For 9 crystals of space group R3m, the c-axis lattice thermal conductivity at 300 K, elastic constant C44 and Young's modulus were calculated with PBEsol in VASP. The values are collected in the following table.

```json
[
  {"crystal": "MgTe", "c-axis lattice thermal conductivity at 300 K (W/(m K))": 8, "C44 (GPa)": 9.9, "Young's modulus (GPa)": 30.87},
  {"crystal": "AlGaIn2Sb4", "c-axis lattice thermal conductivity at 300 K (W/(m K))": 9, "C44 (GPa)": 21.3, "Young's modulus (GPa)": 60.79},
  {"crystal": "AlIn4As5", "c-axis lattice thermal conductivity at 300 K (W/(m K))": 11, "C44 (GPa)": 24.8, "Young's modulus (GPa)": 71.45},
  {"crystal": "GeSe", "c-axis lattice thermal conductivity at 300 K (W/(m K))": 3, "C44 (GPa)": 42.5, "Young's modulus (GPa)": 83.16},
  {"crystal": "AlGa4P5", "c-axis lattice thermal conductivity at 300 K (W/(m K))": 39, "C44 (GPa)": 45.6, "Young's modulus (GPa)": 128.93},
  {"crystal": "Al3B2As3P2", "c-axis lattice thermal conductivity at 300 K (W/(m K))": 12, "C44 (GPa)": 43.3, "Young's modulus (GPa)": 133.14},
  {"crystal": "MgAlInO4", "c-axis lattice thermal conductivity at 300 K (W/(m K))": 16, "C44 (GPa)": 69.8, "Young's modulus (GPa)": 178.09},
  {"crystal": "AlInO3", "c-axis lattice thermal conductivity at 300 K (W/(m K))": 24, "C44 (GPa)": 105.3, "Young's modulus (GPa)": 231.05},
  {"crystal": "SiC", "c-axis lattice thermal conductivity at 300 K (W/(m K))": 315, "C44 (GPa)": 158.4, "Young's modulus (GPa)": 436.39}
]
```

The table shows a tendency for the elastic constant C44 to be higher in crystals whose Young's modulus is higher. One counterexample is Al3B2As3P2, whose Young's modulus of 133.14 GPa is higher than that of AlGa4P5 (128.93 GPa). Its elastic constant C44 of 43.3 GPa is nevertheless lower than the 45.6 GPa found for AlGa4P5. With 158.4 GPa, the elastic constant C44 of SiC is the highest in the table. That of MgTe, 9.9 GPa, is the lowest.